## Computed bulk modulus, volume per atom and shear modulus for crystals with the zinc-blende structure

This memo reports the bulk modulus, volume per atom and shear modulus of 15 crystals with the zinc-blende structure. All values were calculated with RPBE using SIESTA 5.4.2.

| crystal | bulk modulus (GPa) | volume per atom (Å³) | shear modulus (GPa) |
|---|---|---|---|
| CdTe | 28.3 | 38.53 | 10.9 |
| MgTe | 33.8 | 35.88 | 13.8 |
| GeSn | 42.2 | 31.61 | 28.5 |
| ZnTe | 43.4 | 30.54 | 22.4 |
| CdS | 45.5 | 27.39 | 17.1 |
| MgSe | 46.2 | 28.24 | 19.1 |
| AlSb | 47.9 | 30.94 | 30.6 |
| ZnSe | 59.8 | 24.51 | 26.6 |
| GaAs | 60.5 | 25.15 | 40.5 |
| SiGe | 72.3 | 22.85 | 57.4 |
| SnC | 109.0 | 17.12 | 80.2 |
| TiC | 161.6 | 13.48 | 40.9 |
| HfN | 190.0 | 15.08 | 83.8 |
| SiC | 210.9 | 10.71 | 190.1 |
| WC | 263.9 | 13.16 | 28.6 |

In general, crystals with a larger volume per atom have a lower bulk modulus, although the relation is not strict. The tendency is not followed by AlSb and CdS. Here AlSb has the larger volume per atom, 30.94 Å³ compared with 27.39 Å³, while its bulk modulus of 47.9 GPa is higher than the value of 45.5 GPa for CdS. The volume per atom ranges from 10.71 Å³ for SiC to 38.53 Å³ for CdTe.